For 10 crystals that contain copper, the volume per atom and net spin moment per atom were calculated with PBE+U, using VASP 6.6.1, and are collected in the following table.

| crystal | structure | volume per atom (Å³) | net moment per atom (μB) |
|---|---|---|---|
| MnCoCuO4 | Cmcm | 10.8 | 0.14 |
| VCuO2F2 | P2_1/c | 10.9 | 0.00 |
| V4Co7CuO16 | Pmm2 | 10.9 | 0.07 |
| Fe11CuO16 | C2 | 11.3 | 0.11 |
| GdCo12Cu | Fm-3c | 12.6 | 0.81 |
| Mn3CuP4O16 | Pm | 12.6 | 0.50 |
| MnCu5O4 | Aea2 | 12.9 | 0.41 |
| NaV6CuO12 | P2 | 13.2 | 0.40 |
| MnCdCuF6 | P-31c | 13.8 | 0.44 |
| Gd2Cu6P5 | I4/mmm | 15.6 | 1.09 |

Where the net spin moment per atom is larger, the volume per atom is mostly larger too. This does not hold for GdCo12Cu and NaV6CuO12. The net spin moment per atom of GdCo12Cu is larger (0.81 μB against 0.40 μB), but its volume per atom is smaller, at 12.6 Å³ against 13.2 Å³. A mean volume per atom of 11.8 Å³ is found for the 7 crystals that contain oxygen, compared with 14.0 Å³ for the rest. Calculations of this kind do not show whether all of these crystals can be made, and some of them exist only on paper.